Using HSEsol in VASP, we calculated the maximum atomic spin moment and band gap of 6 crystals that contain sulfur, and the results are listed below. Structure relaxation was done separately, with PBEsol, ahead of the calculations reported here. The mean atomic mass is not a calculated result. It follows directly from the formula.

| crystal | structure | max. spin moment of an atom (μB) | mean atomic mass (u) | band gap (eV) |
|---|---|---|---|---|
| LiFeS2O8 | C2/m | 4.278 | 21.2 | 3.038 |
| Cr2CuS4 | P2/m | 3.032 | 42.3 | 0.000 |
| KVCu3S4 | P-43m | 1.139 | 45.4 | 0.000 |
| CrAgS2 | P-3m1 | 3.083 | 56.0 | 1.397 |
| Rb4MoS4 | P-43m | 1.518 | 62.9 | 1.453 |
| MnCdSeS | Cm | 4.400 | 69.6 | 2.274 |

The table spans maximum atomic spin moment values from 1.139 μB for KVCu3S4 up to 4.400 μB for MnCdSeS. On the whole, band gap and maximum atomic spin moment go together here: where the band gap is larger, the maximum atomic spin moment is usually larger too. Exceptions exist. Take LiFeS2O8: its band gap, 3.038 eV, is larger than that of MnCdSeS, 2.274 eV. Yet its maximum atomic spin moment, 4.278 μB, is smaller than that of MnCdSeS, 4.400 μB.